**Crystals that contain oxygen compared by band gap, effective electron mass and effective hole mass**

The table below lists the band gap, effective electron mass and effective hole mass of 6 crystals that contain oxygen, calculated with BEEF-vdW in VASP 6.6.1. Before these calculations, each structure was relaxed with HSE06.

| crystal | structure | band gap (eV) | electron mass (mₑ) | hole mass (mₑ) |
|---|---|---|---|---|
| Ba3MoO6 | C2/m | 2.130 | 0.873 | 2.0 |
| Ti3SiO8 | P3m1 | 3.417 | 1.336 | 1.8 |
| La2MgHfO6 | R-3 | 4.119 | 4.598 | 1.1 |
| Ag2HgSiTe2SeO | Cm | 0.398 | 0.125 | 0.6 |
| LaBiTeO2 | I4mm | 0.916 | 0.188 | 0.6 |
| Ag2HgSiSe3O | Cm | 0.314 | 0.141 | 0.6 |

The band gap and the effective hole mass move largely in step, and a larger effective hole mass is found mostly among the crystals whose band gap is larger. Among the crystals that break the pattern are La2MgHfO6 and Ba3MoO6, where a larger band gap for La2MgHfO6 (4.119 eV against 2.130 eV) goes with a smaller effective hole mass (1.1 mₑ against 2.0 mₑ).